Here are the calculated density of states near the Fermi level and distance to the site's neighbours of 8 point defects in crystals that contain silicon. Method: LAK, run in VASP.

| crystal | crystal structure | defect | DOS within 0.4 eV of the Fermi level (states/eV per atom) | mean distance to neighbours (Å) |
|---|---|---|---|---|
| PdPtIr2Si4 | Pm | 25% In | 0.23 | 2.801 |
| PtSi | Pnma | 25% Ga | 0.21 | 2.666 |
| SiGeSn | P3m1 | 25% Ga | 0.18 | 2.540 |
| W3Si5Ge | Fmm2 | Ga-doped, cell of 27 atoms | 0.16 | 2.670 |
| SiC | Cm | N-doped, cell of 30 atoms | 0.14 | 2.155 |
| Si5Ge2C3 | I-4m2 | 16.7% N | 0.12 | 1.990 |
| Si3C | P3m1 | O-doped, cell of 36 atoms | 0.11 | 2.160 |
| Si4GeC3 | Cm | 16.7% As | 0.09 | 2.413 |

The largest distance to the site's neighbours is found for PdPtIr2Si4 with 25% In (2.801 Å), the smallest distance to the site's neighbours for Si5Ge2C3 with 16.7% N (1.990 Å). Where the density of states near the Fermi level is higher, the distance to the site's neighbours is usually larger too. The trend fails for N-doped SiC and Si4GeC3 with 16.7% As. N-doped SiC has the higher density of states near the Fermi level of the two, 0.14 states/eV per atom against 0.09 states/eV per atom. Still, its distance to the site's neighbours is smaller, at 2.155 Å against 2.413 Å. For the 4 crystals that contain carbon, the distance to the site's neighbours averages 2.179 Å. The remaining crystals average 2.669 Å.